The table lists density of states near the Fermi level, distance to the site's neighbours and change in volume per atom for 9 zinc-doped crystals. All values were calculated with PBEsol in VASP.

| crystal | crystal structure | defect | DOS within 0.4 eV of the Fermi level (states/eV per atom) | mean distance to neighbours (Å) | change in volume (%) |
|---|---|---|---|---|---|
| InIr3 | Cu3Au type | Zn-doped, cell of 32 atoms | 0.98 | 2.724 | -1.01 |
| LiMgPtSn | F-43m | Zn-doped, cell of 32 atoms | 0.26 | 2.687 | -0.65 |
| Al2NiCu | P2/m | Zn-doped, cell of 32 atoms | 0.37 | 2.618 | -0.37 |
| Sc2Al | P6_3/mmc | Zn-doped, cell of 36 atoms | 1.09 | 3.051 | -0.28 |
| ZrHg3 | Cu3Au type | Zn-doped, cell of 32 atoms | 0.66 | 3.086 | -0.18 |
| YAl3 | Cu3Au type | Zn-doped, cell of 32 atoms | 0.30 | 2.976 | -0.16 |
| Hf2GaSb3 | P-4m2 | Zn-doped, cell of 24 atoms | 0.39 | 2.852 | -0.11 |
| Fe3NiB2 | Cmcm | Zn-doped, cell of 24 atoms | 0.83 | 2.491 | 1.23 |
| Cu2Sb | P4/nmm | Zn-doped, cell of 24 atoms | 0.29 | 2.718 | 1.29 |

In this table, the density of states near the Fermi level does not follow the change in volume per atom in any clear way. Zn-doped Cu2Sb has the largest change in volume per atom in the table, 1.29 %. The smallest change in volume per atom belongs to Zn-doped InIr3, with -1.01 %.